## Computed volume per atom and density for a set of crystals of space group C2/m

The volume per atom and density given below for 13 crystals of space group C2/m were obtained from LDA calculations performed with VASP 6.6.1. The mean atomic mass is fixed by the chemical formula and is therefore not a result of the calculations.

| crystal | mean atomic mass (u) | volume per atom (Å³) | density (g/cm³) |
|---|---|---|---|
| In2Se3 | 93.3 | 24.4 | 6.35 |
| Si3Sn | 50.7 | 22.7 | 3.71 |
| Li3Ti2O4 | 20.1 | 9.3 | 3.58 |
| MgF2 | 20.8 | 17.1 | 2.02 |
| Bi | 209.0 | 31.7 | 10.95 |
| Ga2O3 | 37.5 | 10.3 | 6.05 |
| CrBr2 | 70.6 | 23.2 | 5.04 |
| Mg2C3 | 16.9 | 10.4 | 2.71 |
| Te | 127.6 | 30.6 | 6.91 |
| TaSb2 | 141.5 | 21.8 | 10.80 |
| LiHF2 | 11.5 | 7.7 | 2.47 |
| Si | 28.1 | 20.4 | 2.28 |
| InSe | 96.9 | 24.7 | 6.51 |

As a rule, though not in every case, the volume per atom is larger for crystals whose mean atomic mass is higher. A comparison of TaSb2 and In2Se3 runs against this tendency. TaSb2 has the higher mean atomic mass of the two (141.5 u against 93.3 u), while its volume per atom (21.8 Å³) is smaller than that of In2Se3 (24.4 Å³). The same departure from the trend is seen for Ga2O3 and MgF2: the mean atomic mass is higher for Ga2O3 (37.5 u) than for MgF2 (20.8 u), but the volume per atom of Ga2O3 (10.3 Å³) is smaller than that of MgF2 (17.1 Å³).